We calculate the minimum direct gap and effective hole mass of 10 crystals of space group Imm2 with PBE in CP2K 2026.2, and the following table reports the results. The geometries rest on r2SCAN, with which we relax each crystal before the calculations reported here. The formula of each crystal fixes its mean atomic mass, so this column is not a computed result.

| crystal | mean atomic mass (u) | minimum direct gap (eV) | hole mass (mₑ) |
|---|---|---|---|
| Zr2SiGeO8 | 34.26 | 2.40 | 1.79 |
| MgZn2Te3 | 89.64 | 1.50 | 0.25 |
| CaGe6N8 | 39.19 | 3.26 | 1.47 |
| SrSi6N8 | 24.55 | 3.67 | 1.53 |
| MgSc2PbO6 | 41.74 | 0.68 | 1.11 |
| Al2GaP3 | 36.10 | 1.93 | 0.30 |
| MgSc2SnO6 | 32.89 | 1.64 | 1.26 |
| Al2GaAs3 | 58.08 | 1.41 | 0.19 |
| Al2GaSb3 | 81.49 | 0.90 | 0.13 |
| Hf2SiGeO8 | 48.81 | 2.54 | 1.72 |

A larger effective hole mass tends to go with a larger minimum direct gap in this table. Compare Zr2SiGeO8 with CaGe6N8. The effective hole mass of Zr2SiGeO8 is larger (1.79 mₑ against 1.47 mₑ), while its minimum direct gap is smaller (2.40 eV against 3.26 eV). In the series Al2GaP3 0.30 mₑ, Al2GaAs3 0.19 mₑ, Al2GaSb3 0.13 mₑ, one element descends its group and the effective hole mass declines with every substitution. A mean effective hole mass of 0.21 mₑ characterizes the 3 crystals that contain gallium, compared with 1.30 mₑ for the others.